# Computed formation energies for crystals of three elements

The table that follows gathers 7 crystals of three elements together with their formation energies. The values are not measured but calculated, with PBE as implemented in VASP. The mean atomic mass is derived from the formula of each crystal and not from the calculations.

| crystal | structure | formation energy (eV/atom) | mean atomic mass (u) |
|---|---|---|---|
| CuAu2Sn3 | P-3m1 | −0.15 | 136 |
| GaInTe2 | P2/m | −0.25 | 110 |
| Al2In5Sb7 | R3m | −0.12 | 106 |
| In2PCl | R-3m | −0.32 | 74 |
| Y10Al3Fe | P6_3/mmc | −0.22 | 73 |
| CoRuSi3 | P-4c2 | −0.39 | 49 |
| Na2ZnO2 | Ibam | −1.36 | 29 |

No crystal in the table exceeds Al2In5Sb7 in formation energy (−0.12 eV/atom), and none falls below Na2ZnO2 (−1.36 eV/atom). There is a tendency, though not a strict one, for the mean atomic mass to increase with the formation energy. Consider Al2In5Sb7 and CuAu2Sn3. The formation energy is −0.12 eV/atom for Al2In5Sb7 and −0.15 eV/atom for CuAu2Sn3, so Al2In5Sb7 has the higher formation energy. Its mean atomic mass, however, is lower: 106 u, as against 136 u.